**Crystals of the CsCl type and their lattice parameters a**

Here we collect the lattice parameters a of 15 crystals of the CsCl type. The values come from calculations with LDA, run in the unnamed code. The formula alone gives the mean atomic mass. No calculation is needed for it.

\begin{tabular}{lrr}
\hline
crystal & a (Å) & mean atomic mass (u) \\
\hline
LiH & 2.45 & 4 \\
OsSi & 2.92 & 109 \\
TiNi & 2.94 & 53 \\
KF & 3.08 & 29 \\
TiPd & 3.10 & 77 \\
TiPt & 3.12 & 121 \\
HfRu & 3.18 & 140 \\
HoRh & 3.31 & 134 \\
ScAl & 3.31 & 36 \\
ScAg & 3.34 & 76 \\
YRh & 3.35 & 96 \\
NaCl & 3.37 & 29 \\
TlCl & 3.69 & 120 \\
SrTe & 3.96 & 108 \\
RbBr & 3.97 & 83 \\
\hline
\end{tabular}

There is no clear trend between the mean atomic mass and the lattice parameter a among these crystals. Of all crystals here, RbBr has the largest lattice parameter a, with 3.97 Å. At the other end is LiH, with 2.45 Å.